### Computed values for crystals that contain manganese: net spin moments per atom

For 8 crystals that contain manganese we have calculated the net spin moments per atom with PBE0, using VASP, and the results are collected in the following table. A word on the structures: they were relaxed with PBE before the calculations reported here. One column stands apart: the mean atomic mass is fixed by the formula and is not a result of the calculations.

| crystal | net moment per atom (μB) | mean atomic mass (u) |
|---|---|---|
| MnAs2O6 (P-31m) | 0.56 | 33.42 |
| NaMn7O7F (P3m1) | 2.19 | 33.66 |
| Mn3TeO6 (R-3) | 1.50 | 38.84 |
| LiMnO2 (Pmmn) | 0.00 | 23.47 |
| MnCdS2 (Cm) | 0.00 | 57.87 |
| V2Mn2O7 (C2/m) | 0.91 | 29.43 |
| LiNbMnO4 (P4_322) | 0.71 | 31.25 |
| MgMnTe2 (P-4m2) | 0.00 | 83.61 |

If one sorts the table by net spin moment per atom, the mean atomic mass shows no clear pattern along the list.